# Calculated formation energy and density of states near the Fermi level of crystals of space group I4/mmm

The table lists the formation energy and density of states near the Fermi level of 12 crystals of space group I4/mmm, which we calculate with PBEsol in Quantum ESPRESSO. The mean atomic mass does not come from the calculations. It follows from the formula.

| crystal | formation energy (eV/atom) | mean atomic mass (u) | DOS within 0.2 eV of the Fermi level (states/eV per atom) |
|---|---|---|---|
| HfCr2N3 | -0.98 | 54.08 | 0.466 |
| ZnHg2N2 | 0.85 | 98.91 | 0.254 |
| Sr2WO4 | -2.57 | 60.44 | 0.326 |
| Ti2Ta3C5 | -0.82 | 69.86 | 0.303 |
| Al6Co | -0.17 | 31.55 | 0.428 |
| Co2Ir2Ru | 0.03 | 120.68 | 1.073 |
| Ta4Ag | 0.18 | 166.33 | 1.076 |
| Hf2Ta3C5 | -0.83 | 95.99 | 0.281 |
| SrCd2Ge2 | -0.34 | 91.54 | 0.407 |
| CsZr2As2 | -0.71 | 93.04 | 0.557 |
| Al4Cu | -0.08 | 34.29 | 0.337 |
| Cu2Au | -0.02 | 108.02 | 0.303 |

In this table the formation energy and the density of states near the Fermi level show no clear relation. The density of states near the Fermi level is highest for Ta4Ag, at 1.076 states/eV per atom, and lowest for ZnHg2N2, at 0.254 states/eV per atom.